We calculate the minimum direct gap and ionisation energy of 14 single layers. We use HSE06@PBE and run the calculations in GPAW 26.7.0. The table below shows the results. PBE+D3(BJ) provides the relaxed structures. The calculations here start from them.

```
crystal   minimum direct gap (eV)  ionisation energy (eV)
H3OF                         9.20                   10.62
Nb2O5                        4.84                   10.43
SnO2                         4.70                    9.70
MgZnCl4                      6.15                    8.97
MgBr2                        6.03                    8.12
InBr3                        4.06                    8.09
ZnSnBr6                      3.11                    7.95
LaIO                         5.36                    7.18
CaPb3I8                      3.87                    6.81
Mg2SnBr6                     4.03                    6.81
CaH2O2                       5.34                    6.33
As2S3                        3.17                    6.24
SiP                          2.60                    6.15
WS2                          2.47                    5.87
```

The minimum direct gap and the ionisation energy tend to rise together. A larger minimum direct gap usually goes with a higher ionisation energy. ZnSnBr6 has a minimum direct gap of 3.11 eV and an ionisation energy of 7.95 eV. CaH2O2 has a larger minimum direct gap, 5.34 eV. Its ionisation energy, 6.33 eV, is nonetheless lower. This pair goes against the trend. The ionisation energy ranges from 5.87 eV for WS2 to 10.62 eV for H3OF. The mean ionisation energy is 8.85 eV for the 5 crystals that contain oxygen and 7.22 eV for all others.